### The densities of states near the Fermi level of crystals that contain phosphorus as calculated

Calculations with LDA in Quantum ESPRESSO supply the densities of states near the Fermi level of 18 crystals that contain phosphorus, and the table collects the results. Before these calculations, the crystal structures had been relaxed with a different method, namely PBE. The column for mean atomic mass stands apart from the rest, because it is determined by the formula rather than obtained from the calculations.

\begin{tabular}{lrr}
\hline
crystal & DOS within 0.2 eV of the Fermi level (states/eV per atom) & mean atomic mass (u) \\
\hline
AlInSbP (P3m1) & 0.095 & 74 \\
Ba3CaP2O (P4/mmm) & 0.230 & 76 \\
HfMoP2 (P-3m1) & 0.416 & 84 \\
HgPt5P (P4/mmm) & 0.459 & 172 \\
TaNbPC (P-6m2) & 0.521 & 79 \\
AlIn3AsP3 (Amm2) & 0.523 & 67 \\
MnMoP2 (P-3m1) & 0.524 & 53 \\
TaNb3P3C (R3m) & 0.552 & 71 \\
CoMoP2 (P-3m1) & 0.555 & 54 \\
Fe3Ir3AsP2 (Pm) & 0.574 & 98 \\
FeMoP2 (P-3m1) & 0.638 & 53 \\
CdNiPCl (I-4m2) & 0.640 & 59 \\
CuRhP (P-62m) & 0.698 & 66 \\
MgNiPCl (I-4m2) & 0.715 & 37 \\
BaNi2P2 (I4/mmm) & 0.730 & 63 \\
CoCuP (P-62m) & 0.739 & 51 \\
Fe3Co3AsP2 (Pm) & 0.795 & 53 \\
AlFePN (P3m1) & 0.807 & 32 \\
\hline
\end{tabular}

AlFePN stands out with a density of states near the Fermi level of 0.807 states/eV per atom, the highest in the table, while the density of states near the Fermi level of AlInSbP, at 0.095 states/eV per atom, is the lowest. As a tendency, the crystals whose mean atomic mass is higher show a lower density of states near the Fermi level, even if a few do not fit. A counterexample is provided by CuRhP, whose mean atomic mass of 66 u is higher than the 53 u of MnMoP2, while its density of states near the Fermi level (0.698 states/eV per atom) is nevertheless higher than the 0.524 states/eV per atom of MnMoP2.